**Table of shear modulus, transverse speed of sound, minimum optical phonon frequency and mean nearest-neighbour distance for crystals of space group P2_1**

Each row gives shear modulus, transverse speed of sound, minimum optical phonon frequency and mean nearest-neighbour distance for one of 10 crystals of space group P2_1. The numbers were calculated with SevenNet-l3i5, using SevenNet.

```
crystal   shear modulus (GPa)  transverse speed of sound (km/s)  min. optical phonon at Γ (cm⁻¹)  mean nearest-neighbour distance (Å)
CoPdGe2                    23                              1.59                             76.8                               2.3983
Ga2FeCo                    27                              1.83                             64.0                               2.4215
FeCoSn2                    35                              1.97                             92.8                               2.6376
CoIrSi2                    54                              2.29                             62.6                               2.4057
NiRuSiGe                   54                              2.55                            102.2                               2.3924
SiGeP2O                    21                              2.55                             80.1                               1.9274
NiRuSi2                    62                              2.93                            106.2                               2.3867
LuNbO4                     77                              3.18                             92.6                               2.0387
ScNbO4                     84                              4.12                            108.1                               2.0320
NbAlO4                     87                              4.17                            122.4                               1.9246
```

In this table, shear modulus and transverse speed of sound tend to rise together. FeCoSn2 and SiGeP2O go against this tendency. FeCoSn2 has the higher shear modulus (35 GPa against 21 GPa), but its transverse speed of sound is lower (1.97 km/s against 2.55 km/s). Of all entries, NbAlO4 has the highest shear modulus, 87 GPa. SiGeP2O has the lowest one, 21 GPa.